Below are the calculated mean nearest-neighbour distance and formation energy of 12 crystals of two elements. The calculations used SevenNet-0 as implemented in SevenNet. The mean atomic mass depends only on the formula of a crystal and is therefore not part of the calculated results.

```
crystal    structure  mean atomic mass (u)  mean nearest-neighbour distance (Å)  formation energy (eV/atom)
GeO2        P6_3/mmc                    35                                 1.73                       -1.54
PdGe           P2_13                    90                                 2.48                       -0.42
CoCu              C2                    61                                 2.49                        0.14
Ni3Cu         I4/mmm                    60                                 2.49                        0.02
V3Mo2           R-3m                    69                                 2.62                       -0.13
Al2Mo5          R-3m                    76                                 2.70                       -0.12
AlSb     zinc blende                    74                                 2.70                       -0.19
RbF      zinc blende                    52                                 2.73                       -2.56
InAu2       P6_3/mmc                   170                                 2.83                       -0.12
AuPt            R-3m                   196                                 2.85                        0.05
Cd3Bi2         Pn-3m                   151                                 3.04                        0.11
LaBi       rock salt                   174                                 3.32                       -1.06
```

In most pairs of crystals, the one with the higher mean atomic mass also has the larger mean nearest-neighbour distance. A departure from this pattern is seen for PdGe and RbF. Their mean atomic masses are 90 u and 52 u, so PdGe has the higher mean atomic mass, but the mean nearest-neighbour distances are 2.48 Å and 2.73 Å, so the mean nearest-neighbour distance of PdGe is smaller. The largest mean nearest-neighbour distance in the table belongs to LaBi (3.32 Å), the smallest to GeO2 (1.73 Å).